Crystals that contain copper: calculated net spin moment per atom and density of states near the Fermi level

The table contains 15 crystals that contain copper. For each crystal it shows the net spin moment per atom and density of states near the Fermi level, calculated with LDA in FLEUR MaX-R8.1. The crystal structures were relaxed beforehand with a different method, PBE.

| crystal | net moment per atom (μB) | DOS within 0.2 eV of the Fermi level (states/eV per atom) |
|---|---|---|
| Ni2CuO3 (I4/mmm) | 0.00 | 0.86 |
| NaNiCuS2 (P3m1) | 0.00 | 1.04 |
| Co2Cu3AgSn2 (Amm2) | 0.09 | 0.75 |
| Cu6PdRuN2 (P4/mmm) | 0.15 | 0.57 |
| TiCu (NiAs type) | 0.26 | 1.90 |
| Cr2CuS4 (C2/m) | 0.26 | 0.70 |
| AlCoCu2 (P4/mmm) | 0.29 | 0.90 |
| NaCoCuS2 (P3m1) | 0.43 | 0.84 |
| MnCu2SnS4 (I-42m) | 0.60 | 0.17 |
| Co2Cu2Ag (R-3m) | 0.64 | 0.61 |
| Cr2CuS4 (P2/m) | 0.72 | 0.58 |
| CoCu (NiAs type) | 0.76 | 1.17 |
| Co2Cu (I4/mcm) | 1.10 | 1.22 |
| EuCuO2 (R-3m) | 1.50 | 1.23 |
| GdZnCu (Imm2) | 2.37 | 0.90 |

Of all crystals in the table, TiCu has the highest density of states near the Fermi level and MnCu2SnS4 the lowest. There is no clear trend linking the net spin moment per atom to the density of states near the Fermi level in this set of crystals. The mean density of states near the Fermi level is 0.67 states/eV per atom for the 5 crystals that contain sulfur and 1.01 states/eV per atom for the crystals that do not.

Calculations of this kind do not show whether all of these crystals can be made. Some of them exist only on paper.